For 10 crystals that contain germanium, we calculated the densities of states near the Fermi level with LDA in CP2K 2026.2, and the results are gathered in the table below. The crystal structures used here had been relaxed beforehand with PBE. The mean atomic mass follows from the formula and does not depend on the calculations.

| crystal | mean atomic mass (u) | DOS within 0.2 eV of the Fermi level (states/eV per atom) |
|---|---|---|
| CrGeTe2 (P-3m1) | 95 | 0.36 |
| Si2Ge3Sn (P3m1) | 65 | 0.06 |
| TiVGe4 (F222) | 65 | 0.46 |
| FeGe (P2_13) | 64 | 0.93 |
| MnFeGe2 (P2_1) | 64 | 0.75 |
| Si2GeSn (R3m) | 62 | 0.05 |
| V3Ge (Pm-3n) | 56 | 1.51 |
| Si3Ge2Sn2C3 (P3m1) | 50 | 0.10 |
| TiSiGe (F222) | 50 | 0.37 |
| Si5Ge2C3 (Imm2) | 32 | 0.15 |

The highest density of states near the Fermi level in the table belongs to V3Ge (1.51 states/eV per atom). The lowest density of states near the Fermi level belongs to Si2GeSn (0.05 states/eV per atom). In this table, the density of states near the Fermi level and the mean atomic mass show no clear relation to each other.